## Surface energy, work function, mean nearest-neighbour distance and density of states near the Fermi level of films with (10-10) faces that contain scandium

I calculated the surface energy, work function, mean nearest-neighbour distance and density of states near the Fermi level of 7 films with (10-10) faces that contain scandium with PBEsol in GPAW 26.7.0, and the table below lists the results.

\begin{tabular}{lrrrrrr}
\hline
crystal & crystal structure & film & surface energy (J/m²) & work function (eV) & mean nearest-neighbour distance (Å) & DOS within 0.2 eV of the Fermi level (states/eV per atom) \\
\hline
NaLi6Sc(10-10) & R-3m & 7.2 Å & 0.47 & 2.78 & 2.942 & 0.87 \\
Sc(10-10) & hcp & 5.7 Å & 1.25 & 3.50 & 3.029 & 1.57 \\
Sc2In(10-10) & P6\_3/mmc & 4.3 Å & 1.46 & 3.59 & 2.915 & 1.47 \\
ScAgGe(10-10) & P-62m & 13.8 Å & 1.49 & 3.91 & 2.665 & 0.40 \\
ScAuGe(10-10) & P6\_3mc & 7.5 Å & 1.65 & 4.80 & 2.656 & 0.64 \\
ScNbC2(10-10) & R-3m & 5.5 Å & 3.83 & 3.90 & 2.049 & 0.72 \\
ScHf2C3(10-10) & P-3m1 & 11.3 Å & 3.92 & 3.97 & 2.198 & 0.37 \\
\hline
\end{tabular}

The density of states near the Fermi level and the work function tend to move in opposite directions in this table, although a few rows break the pattern. One exception is Sc(10-10): its density of states near the Fermi level is higher than that of NaLi6Sc(10-10) (1.57 states/eV per atom against 0.87 states/eV per atom), yet its work function is larger (3.50 eV against 2.78 eV). The density of states near the Fermi level of Sc(10-10), 1.57 states/eV per atom, is the highest density of states near the Fermi level here, while that of ScHf2C3(10-10), 0.37 states/eV per atom, is the lowest density of states near the Fermi level.